Crystals that contain cobalt: density and maximum atomic spin moment

This entry gives density and maximum atomic spin moment for 19 crystals that contain cobalt. The values come from PBEsol calculations in VASP 6.6.1.

```
crystal,density (g/cm³),max. spin moment of an atom (μB)
MgCd2CoO4 (R3m),5.622,2.5
CoNiO3 (R-3),6.409,0.8
Co8PN (P-42m),7.696,1.1
TiTaAl3Co6Ni (Pmm2),8.318,1.4
FeCo (Amm2),8.755,2.6
Fe5Co4Pd (P4/m),9.019,2.7
FeCo2 (CdI2 type),9.023,2.3
CoNi2Cu2 (I4/mmm),9.362,1.6
CoNiCu (Cm),9.367,1.6
CoNi7 (Fm-3m),9.404,1.7
Al2CoPt (P2_1),9.675,0.5
FeCo4Pd (Cm),9.732,2.5
Co6NiPd (Pmn2_1),9.807,1.7
Co5Pd (P-3m1),9.890,1.8
Nb2Co3Ru (P6_3/mmc),9.928,0.3
CoRu3 (Immm),11.719,0.9
HfCo3 (Cu3Au type),11.984,1.0
Fe2CoPt (I4/mmm),12.509,2.6
Co2Pd5Pt (Pm),12.774,2.0
```

The largest maximum atomic spin moment is that of Fe5Co4Pd, at 2.7 μB. The smallest maximum atomic spin moment is that of Nb2Co3Ru, at 0.3 μB. The density does not follow the maximum atomic spin moment in any clear way in these data.